Listed here are the refractive index, band gap and birefringence of 13 crystals that contain bromine, as obtained from r2SCAN calculations run in the unnamed code.

| crystal | structure | long-wavelength refractive index | band gap (eV) | birefringence, extraordinary less ordinary index |
|---|---|---|---|---|
| Cs3Bi2Br9 | P-3m1 | 1.9 | 2.878 | −0.003 |
| Cs2PtBr6 | Fm-3m | 1.9 | 1.605 | 0.000 |
| Ag4BrCl3 | Pm-3m | 2.2 | 1.249 | 0.000 |
| Ac4Br3ClO4 | I4mm | 2.0 | 4.787 | −0.038 |
| Ba2IBrF2 | P4mm | 1.8 | 4.899 | −0.037 |
| Cs2ZrBr6 | Fm-3m | 1.8 | 3.171 | 0.000 |
| K4IBr2Cl | I4/mmm | 1.7 | 4.594 | −0.006 |
| Li4Br3Cl | Pm-3m | 1.8 | 6.154 | 0.000 |
| AcBrO | P4/nmm | 2.0 | 4.728 | −0.039 |
| Li2BrCl | P4/mmm | 1.7 | 6.446 | −0.006 |
| Ba4I2BrClF4 | I4mm | 1.8 | 4.969 | −0.037 |
| Ag4Br3Cl | Pm-3m | 2.2 | 1.213 | 0.000 |
| AgBr | zinc blende | 2.0 | 1.534 | 0.000 |

As a rule, the band gap is smaller where the refractive index is higher, though the rule is not strict. The tendency does not hold for Ac4Br3ClO4 and Cs2ZrBr6. With 2.0 against 1.8, Ac4Br3ClO4 has the higher refractive index, but with 4.787 eV against 3.171 eV, its band gap is larger. The mean band gap is 1.332 eV for the 3 crystals that contain silver and 4.423 eV for all others. The band gap ranges from 1.213 eV for Ag4Br3Cl to 6.446 eV for Li2BrCl.